## Data on crystals of space group P312: minimum optical phonon frequency and lattice parameter a

Calculations with PET-OMat-S in UPET gave the minimum optical phonon frequency and lattice parameter a listed here for 15 crystals of space group P312.

| crystal | min. optical phonon at Γ (cm⁻¹) | a (Å) |
|---|---|---|
| TaAl10W | 118.6 | 4.9382 |
| ZrMoN2 | 77.3 | 5.1600 |
| LaZrTaO6 | 72.4 | 5.4454 |
| ZnSnPbCl6 | −56.1 | 6.9418 |
| TaMnAl10 | 123.2 | 4.8951 |
| LaTaVO6 | −184.2 | 5.2325 |
| TaAl10Re | 110.9 | 4.9123 |
| TiMoN2 | 131.0 | 4.9574 |
| TiNbAl10 | 137.7 | 4.9808 |
| HfMoN2 | 94.3 | 5.1344 |
| Li2FeP2Te6 | 36.5 | 6.8318 |
| Al10NiW | 74.2 | 4.8798 |
| TaNbAl10 | 127.2 | 4.9830 |
| CdMoSnO6 | 51.4 | 5.3404 |
| VMoN2 | 162.9 | 4.8572 |

The highest minimum optical phonon frequency in the table belongs to VMoN2, at 162.9 cm⁻¹, and the lowest to LaTaVO6, at −184.2 cm⁻¹. Where the minimum optical phonon frequency is higher, the lattice parameter a is mostly smaller. TaNbAl10 departs from this pattern relative to Al10NiW. Its minimum optical phonon frequency is higher, 127.2 cm⁻¹ against 74.2 cm⁻¹, while its lattice parameter a is larger, 4.9830 Å against 4.8798 Å. The series TiMoN2 131.0 cm⁻¹, ZrMoN2 77.3 cm⁻¹, HfMoN2 94.3 cm⁻¹ shows no consistent rise or fall in the minimum optical phonon frequency down the group. The mean minimum optical phonon frequency is −20.1 cm⁻¹ for the 3 crystals that contain oxygen and 94.8 cm⁻¹ for the others. Phonon frequencies listed with a minus sign are imaginary. Their presence means the structure is not stable in this form.